Listed: work function and surface energy of 12 films with (101) faces. All values were calculated with r2SCAN in VASP.

| crystal | crystal structure | film | work function (eV) | surface energy (J/m²) |
|---|---|---|---|---|
| WGe2(101) | I4/mmm | 9.2 Å | 4.88 | 1.53 |
| TiAl(101) | P4/mmm | 4.6 Å | 4.39 | 1.91 |
| ThBiSe(101) | P4/nmm | 11.6 Å | 3.94 | 0.46 |
| W4Mo3(101) | I4/mmm | 9.3 Å | 3.92 | 3.92 |
| Mg2Pt(101) | I4/mcm | 14.7 Å | 3.86 | 1.24 |
| CrAl(101) | P4/nmm | 10.6 Å | 3.84 | 2.59 |
| Ta3WMo2(101) | P4/mmm | 12.1 Å | 3.83 | 3.35 |
| Cr2In(101) | I4/mmm | 8.6 Å | 3.67 | 1.76 |
| Ti4AlRu5(101) | P4/mmm | 11.9 Å | 3.55 | 3.12 |
| Ba2LuCu3O6(101) | P4/mmm | 7.2 Å | 3.29 | 0.98 |
| Th3Ge2(101) | P4/mbm | 7.3 Å | 3.23 | 1.52 |
| Th2Cu(101) | I4/mcm | 8.9 Å | 3.16 | 1.30 |

No clear relation between the work function and the surface energy is seen in this table. Averaged over the 3 crystals that contain tungsten, the work function is 4.21 eV. Over the remaining crystals it is 3.66 eV. Similar work function, different surface energy: Mg2Pt(101) has 3.86 eV and 1.24 J/m², Ta3WMo2(101) has 3.83 eV and 3.35 J/m².